**Films with (001) faces: calculated electron affinity, ionisation energy and band gap**

For 14 films with (001) faces, the electron affinity, ionisation energy and band gap were calculated in GPAW at the HSE06@PBE level and are listed below. All geometries come from an earlier relaxation with PBE.

```
crystal      crystal structure                    film  electron affinity (eV)  ionisation energy (eV)  band gap (eV)
CdAs(001)                 Pbca                   4.1 Å                    3.41                     5.0          1.570
Na2SO4(001)               Fddd                  15.6 Å                    1.88                     8.4          6.487
SrTe2(001)                Pa-3                  15.9 Å                    3.20                     5.5          2.317
RbH(001)             rock salt                   9.0 Å                    0.68                     4.2          3.555
MgS(001)             rock salt                  15.7 Å                    2.33                     6.2          3.840
GeO2(001)               rutile                   5.8 Å                    5.62                     9.5          3.890
BaS(001)             rock salt                  16.1 Å                    1.90                     4.9          3.016
MgZnO2(001)           I4_1/amd                   4.3 Å                    3.17                     6.0          2.813
HfO2(001)                    –  13 Å, O at the surface                    1.76                     7.1          5.382
BaI2(001)                 Pnma                  10.8 Å                    2.24                     7.3          5.039
KSbS2(001)                C2/c                  14.8 Å                    3.10                     5.2          2.115
ZnO(001)             rock salt                   4.3 Å                    4.25                     6.6          2.369
LiAlO2(001)           P4_12_12                   4.7 Å                    2.27                     7.3          5.082
Mg2TeS(001)                  –  12 Å, S at the surface                    3.29                     5.1          1.804
```

As a general tendency, a higher ionisation energy goes with a larger band gap in this table. One exception: SrTe2(001) has the higher ionisation energy (5.5 eV against 4.2 eV for RbH(001)), yet its band gap (2.317 eV) is smaller than that of RbH(001) (3.555 eV). The largest band gap in the table belongs to Na2SO4(001) (6.487 eV), the smallest to CdAs(001) (1.570 eV).